Here we consider 8 scandium-doped crystals that contain oxygen and report their maximum atomic spin moment, substitution energy and gap between filled and empty levels, which were calculated at the PBEsol level with VASP 6.6.1.

\begin{tabular}{lrrrrr}
\hline
crystal & crystal structure & defect & max. spin moment of an atom (μB) & substitution energy (eV) & gap between filled and empty levels (eV) \\
\hline
AlFeBi2O6 & R3 & Sc-doped, cell of 40 atoms & 3.94 & -6.1 & 0.824 \\
SnSO & P2\_13 & Sc-doped, cell of 24 atoms & 0.07 & -3.6 & 0.000 \\
SrO2 & Cmcm & Sc-doped, cell of 48 atoms & 0.51 & -1.1 & 0.520 \\
CaTiSiO5 & C2/c & Sc-doped, cell of 32 atoms & 0.24 & 0.7 & 0.000 \\
CaH2CClO3 & C2/m & Sc-doped, cell of 32 atoms & 0.13 & 0.9 & 0.230 \\
MgTiB2O6 & R-3 & Sc-doped, cell of 40 atoms & 0.06 & 1.3 & 0.000 \\
ZrTiO4 & I-4m2 & Sc-doped, −1\% biaxial strain in the (001) plane, cell of 30 atoms & 0.17 & 1.4 & 0.034 \\
HfTiO4 & Pmc2\_1 & Sc-doped, cell of 24 atoms & 0.16 & 1.7 & 0.000 \\
\hline
\end{tabular}

Averaged over the 4 crystals that contain titanium, the gap between filled and empty levels is 0.009 eV, while the remaining crystals average 0.394 eV. Crystals with a larger gap between filled and empty levels tend to have a larger maximum atomic spin moment as well. Not every pair follows this pattern. Although Sc-doped CaH2CClO3 has a larger gap between filled and empty levels than Sc-doped CaTiSiO5, 0.230 eV versus 0.000 eV, its maximum atomic spin moment of 0.13 μB is smaller than that of Sc-doped CaTiSiO5, which is 0.24 μB.